## Point defects in crystals that contain silicon: outward shift of the neighbours, maximum shift of a host atom and defect formation energy

For each of 15 point defects in crystals that contain silicon, outward shift of the neighbours, maximum shift of a host atom and defect formation energy are given. These were obtained with PET-MAD-S 1.6+D3(BJ), run in UPET 0.3.1.

| crystal | crystal structure | defect | mean outward shift of neighbours (Å) | max. shift of a host atom (Å) | defect formation energy (eV) |
|---|---|---|---|---|---|
| Si3Ge3N8 | P-6 | Si-on-Ge antisite, cell of 28 atoms | −0.1 | 0.09 | −2.58 |
| Si2GeN4 | P2_1/m | Si-on-Ge antisite, cell of 28 atoms | −0.1 | 0.08 | −2.57 |
| SiGe5N8 | Pm | Si-on-Ge antisite (site 4 of 5), cell of 28 atoms | −0.1 | 0.09 | −2.48 |
| Ga2Si2O7 | C2/m | Si-on-Ga antisite, cell of 33 atoms | −0.2 | 0.69 | −1.24 |
| SiGe7 | Cmm2 | Si-on-Ge antisite (site 2 of 4), −1% biaxial strain in the (110) plane, cell of 32 atoms | 0.0 | 0.05 | 0.01 |
| SiGe4 | C2/m | Si-on-Ge antisite (site 2 of 4), cell of 30 atoms | 0.0 | 0.05 | 0.01 |
| HfPtSi | Pnma | Pt-on-Si antisite, cell of 24 atoms | 0.0 | 0.23 | 0.71 |
| Si3As4 | P-43m | Si vacancy, cell of 27 atoms | −0.6 | 0.77 | 0.88 |
| Si5SnC6 | Pm | C vacancy (site 5 of 6), cell of 23 atoms | 0.0 | 0.22 | 1.13 |
| SiGeSnN4 | Pm | Sn-on-Ge antisite (site 1 of 2), cell of 28 atoms | 0.1 | 0.21 | 1.58 |
| TiSiC2 | P6_3mc | Si-on-C antisite (next to 3 Si and 1 Ti), cell of 32 atoms | 0.3 | 0.77 | 2.01 |
| NaSi2 | P4_132 | Na vacancy, cell of 23 atoms | 0.1 | 0.12 | 2.02 |
| Zn2SiGeAs4 | I-4 | As vacancy, cell of 39 atoms | 0.0 | 0.44 | 2.70 |
| SiSe2 | Ibam | Se-on-Si antisite, cell of 36 atoms | 0.1 | 0.64 | 3.73 |
| SiC | P6_3mc | C vacancy (site 2 of 3), cell of 47 atoms | 0.0 | 0.12 | 4.53 |

Where the outward shift of the neighbours is larger, the defect formation energy is usually higher as well. Compare the Sn-on-Ge antisite in SiGeSnN4 (outward shift of the neighbours 0.1 Å, defect formation energy 1.58 eV) with the C vacancy in SiC (outward shift of the neighbours 0.0 Å, defect formation energy 4.53 eV). The Sn-on-Ge antisite in SiGeSnN4 has the larger outward shift of the neighbours, yet the lower defect formation energy.

One more exception concerns the Si-on-Ge antisite in Si3Ge3N8 and the Si vacancy in Si3As4. The outward shift of the neighbours is larger for the Si-on-Ge antisite in Si3Ge3N8 (−0.1 Å) than for the Si vacancy in Si3As4 (−0.6 Å), while the defect formation energy of the Si-on-Ge antisite in Si3Ge3N8 (−2.58 eV) is lower than that of the Si vacancy in Si3As4 (0.88 eV). The highest defect formation energy is found for the C vacancy in SiC (4.53 eV), the lowest for the Si-on-Ge antisite in Si3Ge3N8 (−2.58 eV). Averaged over the 4 crystals that contain nitrogen, the defect formation energy is −1.51 eV. Over the remaining crystals it is 1.50 eV.